### Computed formation energy, mean nearest-neighbour distance and density for crystals of space group C2/m

Using Quantum ESPRESSO at the PBEsol level, we calculated the formation energy, mean nearest-neighbour distance and density of 11 crystals of space group C2/m. The table summarizes the results.

| crystal | formation energy (eV/atom) | mean nearest-neighbour distance (Å) | density (g/cm³) |
|---|---|---|---|
| Ti2Mo3 | -0.089 | 2.67 | 8.25 |
| BaBiO3 | -1.862 | 2.26 | 7.95 |
| Hf2Ti6CN3 | -1.262 | 2.10 | 7.42 |
| Ba2CuAg3O4 | -1.210 | 2.08 | 6.83 |
| InCu7O4 | -0.402 | 1.88 | 6.25 |
| TaNbAl6 | -0.378 | 2.70 | 5.80 |
| YSc2GaN4 | -1.460 | 2.21 | 5.44 |
| CoNiSi4 | -0.542 | 2.29 | 5.04 |
| Al2Ga2GeO8 | -2.351 | 1.84 | 4.89 |
| Ti3NbO8 | -3.017 | 1.97 | 4.71 |
| Nb2O5 | -2.709 | 1.86 | 4.54 |

The highest formation energy belongs to Ti2Mo3 (-0.089 eV/atom), the lowest to Ti3NbO8 (-3.017 eV/atom). In most cases, the formation energy is higher where the mean nearest-neighbour distance is larger. The trend does not hold for BaBiO3 and InCu7O4. Although the mean nearest-neighbour distance of BaBiO3 is larger (2.26 Å versus 1.88 Å), its formation energy, -1.862 eV/atom, is lower than that of InCu7O4, -0.402 eV/atom. InCu7O4 (mean nearest-neighbour distance 1.88 Å, formation energy -0.402 eV/atom) and Nb2O5 (mean nearest-neighbour distance 1.86 Å, formation energy -2.709 eV/atom) match in mean nearest-neighbour distance but not in formation energy.